# Crystals that contain rhodium, with calculated densities of states near the Fermi level

The table listed the densities of states near the Fermi level of 19 crystals that contain rhodium, calculated with WC in FLEUR. The crystal structures had been relaxed beforehand with PBEsol. Mean atomic masses were taken from the composition given by each formula and were not part of the calculated results.

```
crystal   structure  DOS within 0.2 eV of the Fermi level (states/eV per atom)  mean atomic mass (u)
RhPb      CsCl type                                                      1.182                 155.1
PtRh           R-3m                                                      1.676                 149.0
PtRh2           R32                                                      1.965                 133.6
GdRh5        P6/mmm                                                      1.237                 112.0
RhRu          P-3m1                                                      0.997                 102.0
RhRu4          R-3m                                                      1.073                 101.4
RhMo           R-3m                                                      0.893                  99.4
CuRh2Sn     Heusler                                                      0.387                  97.0
TiInRh2     Heusler                                                      0.930                  92.1
NbAlRh2      P4/mmm                                                      0.544                  81.4
SrRh2P2      I4/mmm                                                      0.585                  71.1
Co4Rh          R-3m                                                      1.275                  67.7
Ni4Rh          R-3m                                                      1.632                  67.5
AlCuRh         Pmmm                                                      0.382                  64.5
CaRh2Si2     I4/mmm                                                      0.314                  60.4
Al2CuRh     Heusler                                                      0.349                  55.1
RhO2       fluorite                                                      0.466                  45.0
RhO2         rutile                                                      0.597                  45.0
LiAl2Rh     Heusler                                                      0.369                  41.0
```

The table showed a tendency for crystals of higher mean atomic mass to have a higher density of states near the Fermi level. An exception was RhMo: its mean atomic mass of 99.4 u was higher than the 67.5 u of Ni4Rh, yet its density of states near the Fermi level, 0.893 states/eV per atom, was lower than that of Ni4Rh, 1.632 states/eV per atom. No crystal in the table exceeded PtRh2 in density of states near the Fermi level, which came to 1.965 states/eV per atom, and none fell below CaRh2Si2, at 0.314 states/eV per atom.